Crystals of space group F-43m: transverse speed of sound, elastic constant C11 and formation energy from calculation

The table below lists the transverse speed of sound, elastic constant C11 and formation energy of 10 crystals of space group F-43m, all calculated with MACE-MPA-0 in MACE 0.3.16.

| crystal | transverse speed of sound (km/s) | C11 (GPa) | formation energy (eV/atom) |
|---|---|---|---|
| YTaZnRe | 1.86 | 192 | 0.03 |
| Ga4CdCuO8 | 2.86 | 186 | -1.68 |
| TiAlFeCo | 4.18 | 315 | -0.54 |
| BaSrHfRuO6 | 3.33 | 297 | -2.72 |
| FeCo4CuS8 | 3.41 | 221 | -0.42 |
| TiGaFeCo | 3.51 | 263 | -0.45 |
| ZnGa4CdO8 | 3.14 | 204 | -1.85 |
| MgTi4ZnS8 | 2.87 | 111 | -1.27 |
| TiNbRu4 | 2.18 | 268 | -0.09 |
| InMo4S8 | 2.94 | 145 | -0.73 |

- Comparing the formation energy with the transverse speed of sound across the table reveals no systematic trend.
- A mean formation energy of -2.08 eV/atom is found for the 3 entries that contain oxygen, while the remaining entries give -0.50 eV/atom.
- Among these crystals, YTaZnRe has the highest formation energy, 0.03 eV/atom, and BaSrHfRuO6 the lowest formation energy, -2.72 eV/atom.

It should be kept in mind that such calculations do not tell whether every one of these crystals can be made. Several exist only on paper.